### Table of formation energy, density and mean nearest-neighbour distance for crystals that contain arsenic

None of the values in this table are measured. The formation energy, density and mean nearest-neighbour distance of these 18 crystals that contain arsenic come from LDA calculations carried out in CP2K 2026.2. Do not confuse the mean atomic mass with the calculated values. It is taken from the formula.

| crystal | structure | formation energy (eV/atom) | mean atomic mass (u) | density (g/cm³) | mean nearest-neighbour distance (Å) |
|---|---|---|---|---|---|
| Sb5AsTe3Se3 | P3m1 | −0.11 | 109 | 6.5 | 2.88 |
| GeAs2Te3S | R3m | −0.07 | 91 | 6.2 | 2.74 |
| GaIn4SbAs4 | Imm2 | −0.20 | 95 | 5.7 | 2.56 |
| Ga2SbAs | P3m1 | −0.19 | 84 | 5.6 | 2.49 |
| In2AsP | Pmn2_1 | −0.21 | 84 | 5.3 | 2.55 |
| GaSb3As3P | Pmm2 | 0.02 | 86 | 6.2 | 2.58 |
| In4SbAs3 | Amm2 | −0.16 | 101 | 5.7 | 2.64 |
| Al5GaAs6 | Pmm2 | −0.47 | 55 | 4.1 | 2.44 |
| InBAsP | P3m1 | 0.15 | 58 | 5.1 | 2.13 |
| Al2In2SbAsP2 | Pmm2 | −0.30 | 68 | 4.5 | 2.47 |
| Ga3In3Sb2As4 | Cm | −0.18 | 91 | 5.7 | 2.52 |
| Cu3AsSe4 | P-43m | −0.12 | 73 | 5.8 | 2.36 |
| Al3Ga3As2N4 | P3m1 | −0.68 | 41 | 4.9 | 1.98 |
| Ga5InSb3As3 | Cm | −0.18 | 88 | 5.6 | 2.50 |
| CuBiAsCl | P3m1 | −0.25 | 96 | 6.1 | 2.42 |
| Ga3BAs4 | P3m1 | −0.09 | 65 | 5.4 | 2.29 |
| Ga4SbAsP2 | P-42m | −0.28 | 67 | 5.0 | 2.41 |
| Ga3InAsP3 | P3m1 | −0.32 | 61 | 4.7 | 2.38 |

On the whole, density and mean atomic mass move in the same direction here. Crystals with a higher density mostly show a higher mean atomic mass. A counterexample is GaSb3As3P, which has a higher density than In4SbAs3 (6.2 g/cm³ against 5.7 g/cm³) and still a mean atomic mass that is lower (86 u against 101 u).

For In4SbAs3 the atoms are heavier than for GaSb3As3P, but they also take up more room, 29.16 Å³ per atom against 23.20 Å³. Because density is mean atomic mass over volume per atom, the larger volume explains why In4SbAs3 is the less dense of the two. Look also at InBAsP and Al2In2SbAsP2. The density is higher for InBAsP, with 5.1 g/cm³ against 4.5 g/cm³ for Al2In2SbAsP2. The mean atomic mass of InBAsP, however, is lower: 58 u for InBAsP against 68 u for Al2In2SbAsP2. The comparison of Al2In2SbAsP2 and InBAsP shows that mass alone does not set the density. Al2In2SbAsP2 has the heavier atoms, yet its volume per atom of 24.85 Å³ exceeds the 18.71 Å³ of InBAsP by enough to make Al2In2SbAsP2 the less dense crystal. The highest density in the table belongs to Sb5AsTe3Se3, at 6.5 g/cm³, and the lowest to Al5GaAs6, at 4.1 g/cm³.